# Crystals with the diamond structure: calculated shortest interatomic distance and volume per atom

This entry collects shortest interatomic distance and volume per atom for 8 crystals with the diamond structure. The values come from PBEsol calculations carried out in the unnamed plane-wave code.

\begin{tabular}{lrr}
\hline
crystal & shortest distance (Å) & volume per atom (Å³) \\
\hline
Sn & 2.83 & 34.98 \\
Hf & 2.76 & 32.40 \\
Se & 2.69 & 30.12 \\
Ag & 2.62 & 27.52 \\
Ti & 2.39 & 21.16 \\
Rh & 2.35 & 20.08 \\
Si & 2.35 & 20.05 \\
Ni & 2.17 & 15.69 \\
\hline
\end{tabular}

Sn has the largest shortest interatomic distance in the table, at 2.83 Å, while Ni has the smallest, at 2.17 Å. The shortest interatomic distance and the volume per atom tend to go up and down together across the table.